Electron affinity, ionisation energy and minimum direct gap of films that contain beryllium: calculated values

For 8 films that contain beryllium, the electron affinity, ionisation energy and minimum direct gap were calculated with HSE06@PBE using GPAW 26.7.0, and the values are given below. Before the values were calculated, the structures were relaxed with PBEsol.

\begin{tabular}{lrrrrr}
\hline
crystal & crystal structure & film & electron affinity (eV) & ionisation energy (eV) & minimum direct gap (eV) \\
\hline
LiBeBO3(010) & P-1 & 4.0 Å & 1.28 & 7.26 & 6.118 \\
Be2CdHgS4(11-20) & P3m1 & 9.3 Å & 3.68 & 6.24 & 2.558 \\
BeSe(110) & zinc blende & 5.4 Å & 3.98 & 6.62 & 3.230 \\
BeTe(110) & zinc blende & 17.8 Å & 3.32 & 5.55 & 2.756 \\
Mg2BeSi3N6(110) & – & 10 Å, Be at the surface & 3.04 & 7.24 & 4.274 \\
BeSiP2(11-20) & R3m & 10.8 Å & 4.85 & 5.69 & 1.604 \\
BeO(001) & P4\_2/mnm & 12.1 Å & 1.20 & 8.35 & 7.147 \\
K2Be2AsP(11-20) & P-6m2 & 7.6 Å & 1.83 & 4.14 & 2.308 \\
\hline
\end{tabular}

A tendency is seen for the ionisation energy to rise with the minimum direct gap: a larger minimum direct gap mostly goes with a higher ionisation energy. Against the trend, a larger minimum direct gap is found for BeTe(110) than for Be2CdHgS4(11-20) (2.756 eV and 2.558 eV), whereas the ionisation energy of BeTe(110) is lower: 5.55 eV, compared with 6.24 eV. The highest ionisation energy in the table is found for BeO(001) (8.35 eV), the lowest for K2Be2AsP(11-20) (4.14 eV).